For 12 crystals that contain osmium, the longitudinal speed of sound, transverse speed of sound and formation energy were calculated with PET-MAD-S 1.6 using UPET 0.3.1. The results are given below.

```
crystal    structure  longitudinal speed of sound (km/s)  transverse speed of sound (km/s)  formation energy (eV/atom)
RuOsAs4         P2/m                               5.736                             3.554                     −0.3602
Li3Os4Si3       C2/m                               4.887                             2.671                     −0.1207
OsSbP         Pmn2_1                               5.415                             3.360                     −0.2758
Hg3Os4Si3       C2/m                               3.698                             1.726                      0.2121
LaOs4Bi12       Im-3                               3.350                             1.852                      0.1366
Al4RuOs       Pmc2_1                               6.194                             3.600                     −0.6308
YMgScOs        F-43m                               4.280                             2.114                     −0.2426
OsPb           P2_13                               3.255                             1.508                      1.1311
LuYCuOs        F-43m                               3.727                             1.833                     −0.3210
Cd3Os4Si3       C2/m                               4.619                             2.394                      0.0746
LuYZnOs        F-43m                               3.651                             1.814                     −0.3948
LuYAgOs        F-43m                               3.550                             1.749                     −0.3072
```

As a rule, though with exceptions, the crystals with a higher longitudinal speed of sound also have a higher transverse speed of sound. The tendency does not hold for Hg3Os4Si3 and LaOs4Bi12. The longitudinal speed of sound of Hg3Os4Si3 is higher, 3.698 km/s against 3.350 km/s, but its transverse speed of sound, 1.726 km/s, is lower than that of LaOs4Bi12, 1.852 km/s. The longitudinal speed of sound ranges from 3.255 km/s for OsPb to 6.194 km/s for Al4RuOs.